## Band gaps for a set of crystals that contain scandium

For 15 crystals that contain scandium, the band gaps given below were obtained from PBEsol calculations carried out in SIESTA 5.4.2. Prior to these calculations, all structures were relaxed with PBE. Of the quantities in the table, the mean atomic mass alone is fixed by the formula and is not a calculated result.

```
crystal    structure  band gap (eV)  mean atomic mass (u)
Sc2TaSbN4      P-6m2            0.0                 56.08
Sc2TaAsN4      P-6m2            0.0                 50.23
ScVSi2S2        P4mm            0.0                 36.03
Y2Sc4GaN7        R3m            0.1                 37.53
Sc3Al2N5        R-3m            0.4                 25.89
Sc3In2N5      I4/mmm            0.5                 43.45
YSc2InN4         R3m            0.7                 43.71
ScInN2          Cmmm            1.0                 46.95
Sc2GaInN4       P3m1            1.4                 41.31
ScAlInN3      P2_1/m            1.6                 38.13
ScAl2BN4        P3m1            2.3                 20.72
Sc2Al5BN8       P3m1            2.6                 21.73
ScTaPb2O6       Amm2            2.8                 73.63
LuY2ScO6          R3            4.4                 49.37
YScAl2O6          R3            4.6                 28.38
```

For the crystals that contain oxygen, 3 in number, the band gap averages 3.9 eV. The others average 0.9 eV. Within this set, the band gap gives no useful indication of the mean atomic mass.